Calculated minimum direct gaps of crystals that contain carbon

This page gives calculated minimum direct gaps for 10 crystals that contain carbon. The calculations were done in SIESTA 5.4.2 at the LDA level. All geometries were relaxed with PBEsol beforehand. The mean atomic mass is not a calculated result. It follows directly from the formula.

```
crystal          mean atomic mass (u)  minimum direct gap (eV)
BaCO3 (Pnma)                    39.47                      4.4
SrCO3 (Pnma)                    29.53                      4.3
CaCO3 (Pnma)                    20.02                      4.0
CdCO3 (R-3c)                    34.48                      3.8
SiC (R3m)                       20.05                      2.8
Al4C3 (R-3m)                    20.57                      2.0
SiSn3C4 (P-43m)                 54.03                      1.8
Si3SnC4 (Amm2)                  31.38                      1.3
HfSi4C5 (P3m1)                  35.09                      1.3
Si5Ge2C3 (C2)                   32.17                      0.5
```

The minimum direct gap ranges from 0.5 eV for Si5Ge2C3 up to 4.4 eV for BaCO3. For these crystals, knowing the mean atomic mass tells you little about the minimum direct gap. The minimum direct gap increases steadily as we step down the group: CaCO3 4.0 eV, SrCO3 4.3 eV, BaCO3 4.4 eV.